# Maximum zone-centre phonon frequency without LO shift, bulk modulus, elastic constant C13 and Debye temperature for a set of crystals that contain arsenic

The table below lists the maximum zone-centre phonon frequency without LO shift, bulk modulus, elastic constant C13 and Debye temperature of 18 crystals that contain arsenic, calculated with PBEsol in VASP.

```
crystal     structure  max. phonon at Γ, no LO shift (cm⁻¹)  bulk modulus (GPa)  C13 (GPa)  elastic Debye temperature (K)
B2AsP           P-4m2                                756.14               154.9      77.17                          821.1
Al5As3P2          R3m                                448.16                77.8      41.30                          428.7
Ni2AsP          P-6m2                                312.60               170.0     116.61                          400.9
Al2GaAs2P       I-4m2                                413.08                76.1      56.57                          394.6
Ca2As          I4/mmm                                241.70                40.8      20.85                          349.0
InBAs2          P-4m2                                572.21                82.7      58.88                          337.6
Ga4Sb2AsP       I-42m                                322.39                61.4      43.73                          300.2
CdCoAs         P4/nmm                                231.48               108.3      76.52                          276.5
AlGaIn4As6       P3m1                                349.36                59.2      31.68                          261.1
Al4Bi2SbAs      P-42m                                335.34                51.6      38.84                          248.0
In5As4P         I-4m2                                299.32                57.6      45.69                          246.7
Ni2BiAs         P-6m2                                264.54               125.3     107.28                          244.2
BaZnAsF        P4/nmm                                271.94                56.2      38.93                          236.8
In4SbAs2P       P-42m                                284.30                53.8      42.80                          231.0
Al4Bi3As        P-4m2                                321.24                48.1      36.48                          222.3
In6Sb3As2P       P3m1                                295.22                49.5      28.67                          218.7
KSr2AsBr2       P-6m2                                186.84                25.4      11.16                          197.3
RbSr2AsI2       P-6m2                                169.23                23.4      12.09                          172.3
```

The elastic constant C13 ranges from 11.16 GPa for KSr2AsBr2 to 116.61 GPa for Ni2AsP. The bulk modulus and the elastic constant C13 broadly follow each other in this table: where one is higher, the other is mostly higher.

Compare Al5As3P2 and In5As4P: Al5As3P2 has a higher bulk modulus, 77.8 GPa against 57.6 GPa, and still its elastic constant C13 of 41.30 GPa is lower than the 45.69 GPa of In5As4P. A further exception is AlGaIn4As6 compared with In4SbAs2P. The bulk modulus of AlGaIn4As6 is higher (59.2 GPa versus 53.8 GPa), while its elastic constant C13 is lower (31.68 GPa versus 42.80 GPa).